On the lattice parameter c, density, band gap and mean nearest-neighbour distance of crystals of space group R-3m that contain nitrogen

The following table gathers calculated lattice parameter c, density, band gap and mean nearest-neighbour distance for 14 crystals of space group R-3m that contain nitrogen. The calculations were performed in VASP 6.6.1 at the HSE06 level.

```
crystal    c (Å)  density (g/cm³)  band gap (eV)  mean nearest-neighbour distance (Å)
HfZnN2   15.0242            10.20          2.627                               2.2067
MgHfN2   15.2884             8.65          2.239                               2.2093
GaInN2   15.4191             8.08          1.757                               2.1872
YGaN2    15.3321             6.54          2.588                               2.2498
SrZrN2   17.7173             5.94          1.150                               2.3611
ZnSiN2   14.8931             5.93          3.761                               1.9806
ScGaN2   14.8452             5.72          2.622                               2.1659
MgZrN2   15.3334             5.25          2.084                               2.2304
CdCN2    14.5280             4.71          3.645                               1.5159
MgTiN2   14.9002             4.30          1.302                               2.1002
ZnCN2    14.0147             4.05          3.457                               1.4653
SrCN2    15.0886             3.06          4.367                               1.5799
Li4IN    21.7060             3.03          2.670                               2.1511
Li4BrN   20.5130             2.50          2.792                               2.0978
```

The band gap and the mean nearest-neighbour distance broadly move in opposite directions: where the one is larger, the other is usually smaller. The tendency does not hold for HfZnN2 and MgTiN2. Although the band gap of HfZnN2 is larger (2.627 eV as against 1.302 eV), its mean nearest-neighbour distance of 2.2067 Å is larger than the 2.1002 Å of MgTiN2. Down the group, the band gap increases steadily: MgTiN2 1.302 eV, MgZrN2 2.084 eV, MgHfN2 2.239 eV. If one separates the 3 crystals that contain carbon from the others, the mean band gap is 3.823 eV in the first group and 2.327 eV in the second.